**Computed density and volume per atom for crystals that contain aluminium**

We calculated the density and volume per atom of 11 crystals that contain aluminium using PBE as implemented in VASP 6.6.1, and the results are collected in the following table. The mean atomic mass given in the table follows from the composition alone and does not depend on the calculations.

| crystal | structure | mean atomic mass (u) | density (g/cm³) | volume per atom (Å³) |
|---|---|---|---|---|
| Al2Ru | I4/mmm | 52 | 6.12 | 14.0 |
| Al2Cl | antifluorite | 30 | 1.76 | 28.2 |
| Al2InN3 | P1 | 35 | 5.87 | 9.9 |
| TiAl5 | P6/mmm | 30 | 2.90 | 17.4 |
| CaAl6C | R-3 | 27 | 2.55 | 17.4 |
| BeAlS3 | P4mm | 26 | 1.85 | 23.8 |
| Al4Ga3 | F-43m | 45 | 2.76 | 27.3 |
| TiAl6Ni5 | P4/mmm | 42 | 5.42 | 12.8 |
| Mn2AlCu3 | P6/mmm | 55 | 3.71 | 24.4 |
| AlFe | Cccm | 41 | 5.08 | 13.5 |
| Al10Ni4Pd4PtRu | Pm | 61 | 7.52 | 13.5 |

A smaller volume per atom is mostly found in crystals whose density is higher. Not all pairs follow the trend. For Mn2AlCu3, the density is higher than for CaAl6C (3.71 g/cm³ against 2.55 g/cm³), while the volume per atom of Mn2AlCu3 (24.4 Å³) is larger than that of CaAl6C (17.4 Å³). Despite a larger volume per atom, Mn2AlCu3 is denser than CaAl6C. The reason is the heavier average atom of Mn2AlCu3, with a mean atomic mass of 55 u compared with 27 u for CaAl6C. An additional exception appears for Al2Ru and TiAl6Ni5, where the higher density belongs to Al2Ru (6.12 g/cm³, as opposed to 5.42 g/cm³) even though the volume per atom of Al2Ru is larger (14.0 Å³ compared with 12.8 Å³). The mean atomic mass accounts for the order of the densities. With 52 u against 42 u, the atoms of Al2Ru are heavier than those of TiAl6Ni5, which makes Al2Ru the denser crystal despite its larger volume per atom.